## Table: maximum shift of a host atom and outward shift of the neighbours for point defects in crystals that contain palladium

This page gives calculated maximum shift of a host atom and outward shift of the neighbours for 10 point defects in crystals that contain palladium. The calculations were done in VASP at the r2SCAN level.

```json
[
  {"crystal": "ZrPd3", "crystal structure": "Cu3Au type", "defect": "Pd-on-Zr antisite, cell of 32 atoms", "max. shift of a host atom (Å)": 0.008, "mean outward shift of neighbours (Å)": 0.008},
  {"crystal": "Pd", "crystal structure": "fcc", "defect": "Pd vacancy, cell of 26 atoms", "max. shift of a host atom (Å)": 0.044, "mean outward shift of neighbours (Å)": -0.044},
  {"crystal": "CdPd5As", "crystal structure": "P4/mmm", "defect": "Pd vacancy (12-fold site), cell of 27 atoms", "max. shift of a host atom (Å)": 0.059, "mean outward shift of neighbours (Å)": -0.019},
  {"crystal": "Ga5Pd", "crystal structure": "I4/mcm", "defect": "Ga-on-Pd antisite, cell of 24 atoms", "max. shift of a host atom (Å)": 0.070, "mean outward shift of neighbours (Å)": 0.054},
  {"crystal": "YPdBi", "crystal structure": "half-Heusler", "defect": "Y-on-Bi antisite, cell of 24 atoms", "max. shift of a host atom (Å)": 0.091, "mean outward shift of neighbours (Å)": -0.091},
  {"crystal": "Al3Pd2", "crystal structure": "P-3m1", "defect": "Al-on-Pd antisite, cell of 30 atoms", "max. shift of a host atom (Å)": 0.175, "mean outward shift of neighbours (Å)": 0.051},
  {"crystal": "PdTe", "crystal structure": "NiAs type", "defect": "Te-on-Pd antisite, cell of 32 atoms", "max. shift of a host atom (Å)": 0.204, "mean outward shift of neighbours (Å)": 0.154},
  {"crystal": "Ga7Pd3", "crystal structure": "Im-3m", "defect": "Ga vacancy (4-fold site), cell of 39 atoms", "max. shift of a host atom (Å)": 0.295, "mean outward shift of neighbours (Å)": 0.070},
  {"crystal": "BaPd2", "crystal structure": "cubic Laves", "defect": "Ba vacancy, cell of 23 atoms", "max. shift of a host atom (Å)": 0.468, "mean outward shift of neighbours (Å)": -0.072},
  {"crystal": "Nb2PdS6", "crystal structure": "–", "defect": "Nb vacancy, sheet, cell of 26 atoms", "max. shift of a host atom (Å)": 1.603, "mean outward shift of neighbours (Å)": 0.040}
]
```

The maximum shift of a host atom and the outward shift of the neighbours show no obvious trend against each other in this set.